# Computed volume per atom, band gap and c-axis thermal expansion coefficient at 300 K for a set of crystals of two elements

The table below lists the volume per atom, band gap and c-axis thermal expansion coefficient at 300 K of 8 crystals of two elements, calculated with LDA in VASP 6.6.1. With LDA, calculated band gaps tend to fall below the measured values. LDA usually gives volumes slightly smaller than measured, and so densities slightly too high.

<table>
<tr><th>crystal</th><th>structure</th><th>volume per atom (Å³)</th><th>band gap (eV)</th><th>c-axis thermal expansion coefficient at 300 K (×10⁻⁶/K)</th></tr>
<tr><td>SiO2</td><td>rutile</td><td>7.7</td><td>5.7</td><td>2.1</td></tr>
<tr><td>NbB2</td><td>P6/mmm</td><td>9.0</td><td>0.0</td><td>10.1</td></tr>
<tr><td>IrRu</td><td>P4/mmm</td><td>13.5</td><td>0.0</td><td>6.8</td></tr>
<tr><td>AlB2</td><td>P6/mmm</td><td>8.3</td><td>0.0</td><td>15.2</td></tr>
<tr><td>HfB2</td><td>P6/mmm</td><td>9.6</td><td>0.0</td><td>6.0</td></tr>
<tr><td>AlH3</td><td>R-3c</td><td>7.8</td><td>2.3</td><td>4.0</td></tr>
<tr><td>ZnSe</td><td>wurtzite</td><td>21.7</td><td>1.3</td><td>6.2</td></tr>
<tr><td>BP</td><td>wurtzite</td><td>11.4</td><td>0.8</td><td>2.9</td></tr>
</table>

AlB2 tops the table for c-axis thermal expansion coefficient at 300 K with 15.2 ×10⁻⁶/K, while SiO2 comes last with 2.1 ×10⁻⁶/K. There is a broad tendency for a larger c-axis thermal expansion coefficient at 300 K to go with a smaller band gap. AlH3 and BP go against this tendency. AlH3 has the larger c-axis thermal expansion coefficient at 300 K (4.0 ×10⁻⁶/K against 2.9 ×10⁻⁶/K), yet its band gap is larger (2.3 eV against 0.8 eV). For the 4 entries that contain boron, the mean c-axis thermal expansion coefficient at 300 K comes to 8.5 ×10⁻⁶/K. For all other entries it is 4.8 ×10⁻⁶/K.